**A table of outward shift of the neighbours and gap between filled and empty levels for point defects in crystals that contain silicon**

Below are the outward shift of the neighbours and gap between filled and empty levels of 10 point defects in crystals that contain silicon. All values were calculated with r2SCAN in VASP 6.6.1.

```
crystal    crystal structure                                             defect  mean outward shift of neighbours (Å)  gap between filled and empty levels (eV)
SiGeO4               P-42_1m                Si-on-Ge antisite, cell of 24 atoms                                  -0.1                                     4.012
Si3SnO8                   C2         Si vacancy (site 1 of 2), cell of 23 atoms                                  -0.2                                     1.203
Si9Ge                    I-4                Si-on-Ge antisite, cell of 40 atoms                                   0.0                                     0.782
Si3Ge4Sn3                 Cm  Ge-on-Sn antisite (site 2 of 3), cell of 30 atoms                                  -0.1                                     0.355
Si5Ge2C                  I-4                 Ge-on-C antisite, cell of 32 atoms                                   0.3                                     0.210
Si5Ge3                  Amm2         Ge vacancy (site 1 of 2), cell of 31 atoms                                  -0.2                                     0.000
Si10GeSn                  Cm        Si vacancy (site 2 of 10), cell of 35 atoms                                  -0.4                                     0.000
Co4Si3Ge                  R3                Ge-on-Si antisite, cell of 32 atoms                                   0.0                                     0.000
Si4Ge3Sn                Pmm2         Ge vacancy (site 1 of 2), cell of 31 atoms                                  -0.7                                     0.000
CrSi2                 P6_222                Cr-on-Si antisite, cell of 27 atoms                                   0.0                                     0.000
```

In this table, the gap between filled and empty levels and the outward shift of the neighbours show no clear relation.